For 10 point defects in crystals that contain gallium I calculated the maximum shift of a host atom and outward shift of the neighbours with PBE, using GPAW. The results are in the table below.

<table>
<tr><th>crystal</th><th>crystal structure</th><th>defect</th><th>max. shift of a host atom (Å)</th><th>mean outward shift of neighbours (Å)</th></tr>
<tr><td>Ga3BAs4</td><td>P-43m</td><td>As-on-B antisite, cell of 32 atoms</td><td>0.432</td><td>0.432</td></tr>
<tr><td>TaGaC2</td><td>R3m</td><td>Ta vacancy, cell of 27 atoms</td><td>0.450</td><td>0.243</td></tr>
<tr><td>GaInS3</td><td>R32</td><td>In-on-Ga antisite, cell of 30 atoms</td><td>0.133</td><td>0.103</td></tr>
<tr><td>Ga2InAs3</td><td>P3m1</td><td>As-on-Ga antisite (site 2 of 2), cell of 24 atoms</td><td>0.099</td><td>0.072</td></tr>
<tr><td>Ga2Pt</td><td>antifluorite</td><td>Ga vacancy, cell of 23 atoms</td><td>0.074</td><td>0.067</td></tr>
<tr><td>GaAlAs2</td><td>C2</td><td>Ga-on-Al antisite (site 2 of 2), cell of 36 atoms</td><td>0.014</td><td>0.013</td></tr>
<tr><td>AlGa5As6</td><td>P3m1</td><td>Ga-on-As antisite (site 2 of 6), cell of 36 atoms</td><td>0.092</td><td>0.004</td></tr>
<tr><td>AlGa3InAs5</td><td>Cm</td><td>Ga-on-As antisite (next to 1 Al, 2 Ga and 1 In), cell of 30 atoms</td><td>0.085</td><td>-0.012</td></tr>
<tr><td>GaAs</td><td>I-4m2</td><td>Ga-on-As antisite, −2% biaxial strain in the (001) plane, cell of 32 atoms</td><td>0.077</td><td>-0.014</td></tr>
<tr><td>YGa5Co</td><td>P4/mmm</td><td>Co vacancy, cell of 27 atoms</td><td>0.053</td><td>-0.050</td></tr>
</table>

I see a general tendency for a larger maximum shift of a host atom to go with a larger outward shift of the neighbours. One exception is the Ga-on-As antisite in GaAs: its maximum shift of a host atom is larger than that of the Ga-on-Al antisite in GaAlAs2 (0.077 Å against 0.014 Å), yet its outward shift of the neighbours is smaller (-0.014 Å against 0.013 Å). Outward shift of the neighbours ranges from -0.050 Å for the Co vacancy in YGa5Co up to 0.432 Å for the As-on-B antisite in Ga3BAs4.